For 6 crystals of space group Fm-3m we calculated the maximum atomic spin moment, degree of spin polarisation near the Fermi level and bulk modulus with r2SCAN, using VASP, and the results are collected in the table below.

```
crystal    max. spin moment of an atom (μB)  degree of spin polarisation (%)  bulk modulus (GPa)
Ni7Cu                                   0.7                            75.34               212.2
Ba2WMoO6                                1.9                            91.99               177.0
Sr2FeBiO6                               4.0                            46.71               147.9
Ba2CoWO6                                2.7                           100.00               144.9
HfTiCl6                                 1.5                           100.00                42.8
HfTiBr6                                 1.5                           100.00                34.2
```

Of all the crystals listed, Ni7Cu has the highest bulk modulus (212.2 GPa) and HfTiBr6 the lowest (34.2 GPa). There is a general tendency for the degree of spin polarisation near the Fermi level to be lower where the bulk modulus is higher. Ni7Cu and Sr2FeBiO6 run against this tendency. Although the bulk modulus of Ni7Cu is higher, 212.2 GPa as against 147.9 GPa, its degree of spin polarisation near the Fermi level (75.34 %) is higher than that of Sr2FeBiO6 (46.71 %).